### Density of states near the Fermi level, mean nearest-neighbour distance and density across crystals that contain tin

Below are 11 crystals that contain tin. The density of states near the Fermi level, mean nearest-neighbour distance and density in the table come from PBEsol calculations run in Quantum ESPRESSO.

```
crystal       structure  DOS within 0.2 eV of the Fermi level (states/eV per atom)  mean nearest-neighbour distance (Å)  density (g/cm³)
Ti3Sn        Cu3Au type                                                      1.374                                2.907              6.3
CoSn2            I4/mcm                                                      0.493                                2.700              9.3
NiAg2Sn          Pmn2_1                                                      0.465                                2.742             10.2
CuSn4              Ccce                                                      0.429                                2.753              7.7
LiMgSn     half-Heusler                                                      0.425                                2.747              3.9
Nb2SnC         P6_3/mmc                                                      0.424                                2.379              8.5
ZnCuSn2O6            R3                                                      0.407                                2.038              6.8
Cu3Sn2Sb2            Cm                                                      0.376                                2.674              8.1
RhSn             P6/mmm                                                      0.313                                2.696              9.6
GeSn4C3            P3m1                                                      0.252                                2.241              6.5
CaSnBN           P4/nmm                                                      0.232                                1.934              4.4
```

There is a tendency for the mean nearest-neighbour distance to be larger where the density of states near the Fermi level is higher. CoSn2 has a higher density of states near the Fermi level than CuSn4 (0.493 states/eV per atom vs. 0.429 states/eV per atom), yet the mean nearest-neighbour distance of CoSn2 is smaller: 2.700 Å vs. 2.753 Å. CaSnBN sits at the low end with a density of states near the Fermi level of 0.232 states/eV per atom, and Ti3Sn at the high end with 1.374 states/eV per atom.